Mean nearest-neighbour distance and band gap of crystals of space group Fm-3m

Here are 8 crystals of space group Fm-3m, with their mean nearest-neighbour distance and band gap as calculated with PBE using ABINIT. Of all the numbers in the table, only the mean atomic mass is fixed by the formula instead of calculated.

| crystal | mean nearest-neighbour distance (Å) | mean atomic mass (u) | band gap (eV) |
|---|---|---|---|
| TlPb3 | 3.463 | 206 | 0.00 |
| YCd3 | 3.116 | 107 | 0.00 |
| TaV3 | 2.675 | 83 | 0.00 |
| Li3Bi | 2.912 | 57 | 0.37 |
| AlCu3 | 2.534 | 54 | 0.00 |
| Ba2ZrTiO6 | 2.195 | 51 | 2.38 |
| Li3Sb | 2.837 | 36 | 0.71 |
| Li3As | 2.657 | 24 | 1.16 |

As a rule, the mean atomic mass falls as the band gap rises in this table. The tendency has exceptions, among them Li3Bi and AlCu3. Although the band gap of Li3Bi is larger, at 0.37 eV against 0.00 eV, its mean atomic mass is higher: 57 u against 54 u. Consider Li3As 1.16 eV, Li3Sb 0.71 eV, Li3Bi 0.37 eV. Each step replaces one element by the one below it in the periodic table, and each step lowers the band gap.